### Lattice parameter c, volume per atom, formation energy and net spin moment per atom across crystals of space group P6/m that contain carbon

For 7 crystals of space group P6/m that contain carbon, we calculated the lattice parameter c, volume per atom, formation energy and net spin moment per atom with PBE, using VASP 6.6.1, and collect the results here.

```
crystal     c (Å)  volume per atom (Å³)  formation energy (eV/atom)  net moment per atom (μB)
Nb7Mn6C8     3.01                  11.5                        0.08                       0.3
V7Co6B2C6    2.83                   9.7                       −0.11                       0.2
V7Os6C8      2.86                  10.3                        0.25                       0.0
Ta7Co6C8     2.99                  11.2                        0.04                       0.0
TaNb6Co6C8   3.01                  11.3                        0.10                       0.0
Ta7Ni6C8     3.00                  11.4                        0.06                       0.0
Ta6NbNi6C8   2.99                  11.4                        0.04                       0.0
```

In this set, the volume per atom is largest for Nb7Mn6C8 (11.5 Å³) and smallest for V7Co6B2C6 (9.7 Å³). As the volume per atom rises, the lattice parameter c mostly rises too, though not in every case. Despite a volume per atom of 11.4 Å³, larger than the 11.3 Å³ of TaNb6Co6C8, Ta7Ni6C8 has a lattice parameter c of 3.00 Å, which is smaller than the 3.01 Å of TaNb6Co6C8. For the 4 crystals that contain tantalum, the mean volume per atom is 11.3 Å³, compared with 10.5 Å³ for all other entries.